This table holds band gap and formation energy for 9 crystals of four elements, all calculated in the unnamed plane-wave code at the r2SCAN level.

| crystal | structure | band gap (eV) | formation energy (eV/atom) |
|---|---|---|---|
| GeBi2Te2S2 | Imm2 | 0.00 | -0.157 |
| Ti3Mo3SiGe2 | P-62m | 0.00 | -0.549 |
| CdSnPb2Se4 | R3m | 0.55 | -0.598 |
| HfTi2Mo3N6 | P3m1 | 0.00 | -1.044 |
| TiV2MoN4 | P3m1 | 0.00 | -1.157 |
| WSiGe2O8 | C2/m | 0.18 | -2.011 |
| AlGaGeO5 | Pc | 3.82 | -2.355 |
| Ba3SrCaO5 | Cm | 2.75 | -2.832 |
| Ba2Sr2CaO5 | Cm | 2.90 | -2.877 |

As a rule, the band gap is smaller in crystals whose formation energy is higher. Compare CdSnPb2Se4 and TiV2MoN4: formation energy is -0.598 eV/atom and -1.157 eV/atom, band gap is 0.55 eV and 0.00 eV. So CdSnPb2Se4 has the higher formation energy but the larger band gap.